**Calculated values: lattice parameter a and minimum direct gap of crystals of space group P4/nmm**

The table lists lattice parameter a and minimum direct gap for 7 crystals of space group P4/nmm. All values were calculated with PBE+D3(BJ) in the unnamed plane-wave code.

```
crystal	a (Å)	minimum direct gap (eV)
LaBiS2O	4.0210	0.9
Bi2S2O	3.9503	0.9
CdSnO2	4.0428	1.3
LaBiSe2O	4.1121	0.8
LiLaTiO4	3.7532	2.5
MgO	3.9770	1.8
LaBiTe2O	4.2675	0.8
```

Crystals that contain bismuth, 4 of them, have a mean minimum direct gap of 0.9 eV. The remaining ones have a mean of 1.9 eV. The lattice parameter a and the minimum direct gap tend to run opposite. A larger lattice parameter a usually comes with a smaller minimum direct gap. An exception is CdSnO2. It has a larger lattice parameter a than Bi2S2O (4.0428 Å and 3.9503 Å), yet a larger minimum direct gap (1.3 eV and 0.9 eV). Such calculations leave open whether the crystals can be made. Some of them have not gone beyond paper.